Crystals that contain zinc: Debye temperature, refractive index and band gap

Here 9 crystals that contain zinc are set side by side by their Debye temperature, refractive index and band gap. Every value was computed with PBEsol using VASP. As a rule, PBEsol yields band gaps somewhat smaller than those obtained by measurement.

| crystal | elastic Debye temperature (K) | long-wavelength refractive index | band gap (eV) |
|---|---|---|---|
| CaZnO2 (C2/m) | 520.22 | 2.12 | 2.400 |
| Mg2ZnC3N6 (C2/m) | 457.04 | 1.96 | 2.856 |
| Zn2BeSeS2 (I-4m2) | 377.78 | 2.50 | 2.321 |
| MgZn4S5 (I-4) | 347.63 | 2.37 | 2.317 |
| Zn2AlAgS4 (I-42m) | 321.44 | 2.48 | 1.825 |
| Mg2Zn3SeS4 (I-4m2) | 306.91 | 2.32 | 2.300 |
| CdZnS2 (P-4m2) | 274.95 | 2.50 | 1.375 |
| MgZn2Al3Sb3Te3 (Cm) | 241.97 | 3.14 | 1.378 |
| CaZn2SeS2 (Imm2) | 199.22 | 2.38 | 1.798 |

The largest band gap in the table belongs to Mg2ZnC3N6, at 2.856 eV, while CdZnS2 sits at the other end with 1.375 eV. In most cases, the crystals with the larger band gap are also the ones with the higher Debye temperature. Not every crystal follows suit. Although CaZn2SeS2 exceeds CdZnS2 in band gap, with 1.798 eV against 1.375 eV, its Debye temperature of 199.22 K is lower than that of CdZnS2, which is 274.95 K.